## Band gap, work function and mean nearest-neighbour distance in films that contain tellurium

I ran PBEsol calculations in VASP for 10 films that contain tellurium, and the table collects the resulting band gap, work function and mean nearest-neighbour distance.

| crystal | crystal structure | film | band gap (eV) | work function (eV) | mean nearest-neighbour distance (Å) |
|---|---|---|---|---|---|
| ZrTe(010) | Pnma | 5.6 Å | 0.000 | 3.80 | 2.8063 |
| Sn4PbTe4Se(100) | I4/mmm | 6.6 Å | 0.000 | 4.27 | 2.9584 |
| ReTe2(110) | Pa-3 | 4.6 Å | 0.000 | 4.39 | 2.6083 |
| MnCrTe2(10-10) | P-3m1 | 7.1 Å | 0.000 | 4.50 | 2.7410 |
| GaIn2Te2Se(11-20) | P3m1 | 6.3 Å | 0.000 | 4.61 | 2.7694 |
| ZnCoTe2(10-10) | P-3m1 | 14.5 Å | 0.000 | 4.73 | 2.5839 |
| InAgTeS(11-20) | R3m | 5.9 Å | 0.000 | 4.76 | 2.6156 |
| ReTeS(001) | F-43m | 5.0 Å | 0.000 | 4.80 | 2.4450 |
| Pt6Te5S(010) | Cm | 17.5 Å | 0.000 | 4.83 | 2.4819 |
| Pd2TeSe3(100) | P2_1 | 6.3 Å | 0.000 | 4.88 | 2.5224 |

Of all the crystals in the table, Sn4PbTe4Se(100) has the largest mean nearest-neighbour distance, 2.9584 Å. The smallest mean nearest-neighbour distance, 2.4450 Å, belongs to ReTeS(001). Crystals with a larger work function mostly turn out to have a smaller mean nearest-neighbour distance. GaIn2Te2Se(11-20) and ReTe2(110) break the pattern. With 4.61 eV, GaIn2Te2Se(11-20) has the larger work function (against 4.39 eV for ReTe2(110)), while its mean nearest-neighbour distance of 2.7694 Å is larger than the 2.6083 Å of ReTe2(110).